A survey of density of states near the Fermi level and Fermi velocity in crystals that contain antimony

For 10 crystals that contain antimony we collect here the density of states near the Fermi level and Fermi velocity, obtained from calculations with PW91 in FLEUR MaX-R8.1. Before these calculations, all structures were relaxed with PBE. The mean atomic mass is included for reference. It comes from the formula, not from the calculations.

| crystal | DOS within 0.2 eV of the Fermi level (states/eV per atom) | mean Fermi velocity (×10⁵ m/s) | mean atomic mass (u) |
|---|---|---|---|
| CdSb (Pmmm) | 0.5 | 11.701 | 117.09 |
| ScSb (rock salt) | 0.2 | 6.617 | 83.36 |
| InNi2Sb (Immm) | 0.6 | 4.851 | 88.49 |
| PdPtBiSb (P3m1) | 0.6 | 7.021 | 158.06 |
| CdSb (NiAs type) | 0.5 | 9.515 | 117.09 |
| AlFeSbN (P3m1) | 0.6 | 5.032 | 54.65 |
| CdSb (wurtzite) | 0.5 | 7.018 | 117.09 |
| AlSb (I-4m2) | 0.4 | 11.363 | 74.37 |
| TiFeSb (half-Heusler) | 1.0 | 2.023 | 75.16 |
| CdSb (zinc blende) | 0.9 | 5.724 | 117.09 |

In this set, no crystal exceeds CdSb (Pmmm) in Fermi velocity (11.701 ×10⁵ m/s), and none falls below TiFeSb (2.023 ×10⁵ m/s). On the whole, the density of states near the Fermi level is lower in crystals whose Fermi velocity is higher, although not in every case. One exception is CdSb (Pmmm): its Fermi velocity of 11.701 ×10⁵ m/s is higher than that of ScSb (6.617 ×10⁵ m/s), but its density of states near the Fermi level, 0.5 states/eV per atom, is higher than the 0.2 states/eV per atom of ScSb. Another case is CdSb (zinc blende) compared with InNi2Sb. Although CdSb (zinc blende) has a higher Fermi velocity (5.724 ×10⁵ m/s versus 4.851 ×10⁵ m/s), its density of states near the Fermi level (0.9 states/eV per atom) is higher than that of InNi2Sb (0.6 states/eV per atom).